**Table of minimum direct gap and effective electron mass for crystals of four elements**

I ran r2SCAN calculations in GPAW 26.7.0 for 9 crystals of four elements, and the table gives their minimum direct gap and effective electron mass. I did not calculate the mean atomic mass. It comes directly from the chemical formula.

| crystal | structure | minimum direct gap (eV) | mean atomic mass (u) | electron mass (mₑ) |
|---|---|---|---|---|
| CaAl2SnO6 | R32 | 1.765 | 30.87 | 0.4 |
| Zr2HfTiO8 | I-42m | 4.029 | 44.73 | 2.9 |
| K2AgSbS4 | Fddd | 2.169 | 54.51 | 0.4 |
| Ba2HfTiO6 | Pmm2 | 3.066 | 59.70 | 1.7 |
| Cs2GeSnCl6 | Pm | 3.868 | 66.99 | 2.1 |
| Al2In3As3P2 | Cm | 1.341 | 68.51 | 0.1 |
| Zr2HfPb3O9 | P3m1 | 3.498 | 75.10 | 0.4 |
| ZnPbSeS | P3m1 | 1.312 | 95.90 | 0.7 |
| ZnCdHgTe3 | Cm | 0.730 | 126.86 | 0.1 |

Where the minimum direct gap is larger, the effective electron mass is mostly larger too. The tendency does not hold for CaAl2SnO6 and ZnPbSeS. With 1.765 eV against 1.312 eV, CaAl2SnO6 has the larger minimum direct gap, but its effective electron mass, 0.4 mₑ, is smaller than that of ZnPbSeS, 0.7 mₑ. At the top of the minimum direct gap range is Zr2HfTiO8 with 4.029 eV, and at the bottom is ZnCdHgTe3 with 0.730 eV.